**Crystals of three elements compared by bulk modulus and Young's modulus**

The table lists bulk modulus and Young's modulus for 19 crystals of three elements. All values were calculated with MACE-MPA-0 in MACE 0.3.16.

```
crystal            bulk modulus (GPa)  Young's modulus (GPa)
LiScO2 (P4_12_12)                  53                     47
Al2NiS4 (C2/m)                     76                     49
HgCdSe2 (P4/mmm)                   53                     55
Ti2SiC (Pmm2)                     124                     56
Cu4PdSn (C2)                      123                     92
Al8CoCu3 (C222)                   111                    109
Fe3GeSn (R3m)                      87                    111
NiCu2Ag (R3m)                     125                    120
Y5GaN6 (P-6m2)                    110                    127
PdRuGe2 (P2_1)                    124                    141
Y2Si2O7 (P2_1/c)                  126                    156
CoNiCu2 (P2/c)                    161                    168
TiTaSi2 (Cmmm)                    165                    171
V3Mn3Si2 (Pm)                     193                    234
CoReSi2 (P2_1)                    234                    308
CrNi2B3 (Amm2)                    237                    310
TiCo6W (P4/mmm)                   220                    318
Ta2WN3 (R32)                      372                    350
W5Si6Ge4 (Cm)                     249                    414
```

Bulk modulus and Young's modulus go together, as a rule. A higher bulk modulus mostly comes with a higher Young's modulus. Ti2SiC breaks the tendency. With 124 GPa, its bulk modulus is higher than the 110 GPa of Y5GaN6. Its Young's modulus of 56 GPa is lower than the 127 GPa of Y5GaN6. Cu4PdSn and Fe3GeSn likewise go against the tendency. With 123 GPa, Cu4PdSn has the higher bulk modulus of the two. Fe3GeSn has 87 GPa. Yet the Young's modulus of Cu4PdSn, 92 GPa, is lower than that of Fe3GeSn, 111 GPa. W5Si6Ge4 has the highest Young's modulus in the table, 414 GPa. LiScO2 has the lowest Young's modulus, 47 GPa.